Maximum shift of a host atom and outward shift of the neighbours of aluminium vacancies in crystals that contain nitrogen

We calculate the maximum shift of a host atom and outward shift of the neighbours of 16 aluminium vacancies in crystals that contain nitrogen with PBEsol in Quantum ESPRESSO and collect the values in the table below.

```
crystal      crystal structure                                              defect  max. shift of a host atom (Å)  mean outward shift of neighbours (Å)
InAlN2                    P3m1                        Al vacancy, cell of 35 atoms                           0.40                                  0.35
Ti3AlN4                  P-43m                        Al vacancy, cell of 31 atoms                           0.28                                  0.28
Al3InN4                     Cm          Al vacancy (site 1 of 3), cell of 31 atoms                           0.31                                  0.24
Al3P2N                    P3m1  Al vacancy (next to 3 N and 1 P), cell of 23 atoms                           0.42                                  0.24
Al3Ga2InN6                  Cm          Al vacancy (site 3 of 3), cell of 35 atoms                           0.28                                  0.24
ScAlB2N4                    Pm                        Al vacancy, cell of 31 atoms                           0.41                                  0.23
Ga3AlN4                  P-43m                        Al vacancy, cell of 31 atoms                           0.23                                  0.23
Al2BN3                       –                 Al vacancy, sheet, cell of 23 atoms                           0.21                                  0.21
GaAl3N4                  P-43m                        Al vacancy, cell of 31 atoms                           0.21                                  0.21
GaAlN2                    P3m1          Al vacancy (site 2 of 2), cell of 31 atoms                           0.22                                  0.21
Al5BN6                      R3          Al vacancy (site 2 of 3), cell of 47 atoms                           0.29                                  0.19
AlN                   wurtzite                        Al vacancy, cell of 35 atoms                           0.21                                  0.19
YScAl2In2N6               P3m1          Al vacancy (site 2 of 2), cell of 35 atoms                           0.20                                  0.17
Sc2Al2InN5                R-3m                        Al vacancy, cell of 39 atoms                           0.14                                  0.12
Al3B5N8                     Cm          Al vacancy (site 1 of 3), cell of 31 atoms                           0.19                                  0.02
Zr4Al2CN                 P-3m1                        Al vacancy, cell of 31 atoms                           0.10                                 -0.01
```

The maximum shift of a host atom ranges from 0.10 Å for the Al vacancy in Zr4Al2CN to 0.42 Å for the Al vacancy in Al3P2N. A larger outward shift of the neighbours tends to go with a larger maximum shift of a host atom.

The Al vacancy in Ti3AlN4 breaks the pattern relative to the Al vacancy in ScAlB2N4. Its outward shift of the neighbours is larger (0.28 Å against 0.23 Å), and still its maximum shift of a host atom is smaller (0.28 Å against 0.41 Å). A further counterexample comes from the Al vacancy in Ga3AlN4 and the Al vacancy in Al5BN6. The outward shift of the neighbours of the Al vacancy in Ga3AlN4 (0.23 Å) exceeds that of the Al vacancy in Al5BN6 (0.19 Å), yet the Al vacancy in Ga3AlN4 has a maximum shift of a host atom of 0.23 Å, which is smaller than the 0.29 Å of the Al vacancy in Al5BN6.